I used Quantum ESPRESSO with WC to calculate the density, mean nearest-neighbour distance and minimum direct gap for 12 crystals that contain sulfur. The table gives the values I obtained. The mean atomic mass in the table is not a result of my calculations. It follows directly from the formula of each crystal.

```
crystal	structure	density (g/cm³)	mean nearest-neighbour distance (Å)	mean atomic mass (u)	minimum direct gap (eV)
CdZnS2	Pmn2_1	4.60	2.3683	60	1.34
ZnS	zinc blende	4.19	2.3234	49	2.02
ZnCdSeS	P3m1	5.12	2.4392	72	0.60
Ba2S3	I4_1md	4.43	2.6765	74	1.44
HfSO	P2_13	8.31	2.2369	76	3.52
SnSO	P2_13	5.88	2.2992	56	0.31
Zr2SN2	P-3m1	5.63	2.2602	49	1.56
ZrSO	half-Heusler	4.92	2.4812	46	1.52
Rb2S	antifluorite	2.97	3.3298	68	2.49
Na2S	P6_3/mmc	2.13	2.8338	26	1.67
Sc2S3	C2/m	2.99	2.4947	37	1.20
YAgTeS	Pmm2	6.01	2.6468	89	0.52
```

As far as I can see, the mean nearest-neighbour distance tends to be smaller where the density is higher, with some exceptions. An example that breaks the pattern is YAgTeS compared with ZnS. Its density (6.01 g/cm³) is higher than that of ZnS (4.19 g/cm³), and still its mean nearest-neighbour distance (2.6468 Å) is larger than the 2.3234 Å of ZnS. I found that Rb2S and Sc2S3 are very close in density, with 2.97 g/cm³ and 2.99 g/cm³, while the mean nearest-neighbour distance is 3.3298 Å for the first and 2.4947 Å for the second. At the top of the range for mean nearest-neighbour distance is Rb2S with 3.3298 Å, and at the bottom is HfSO with 2.2369 Å.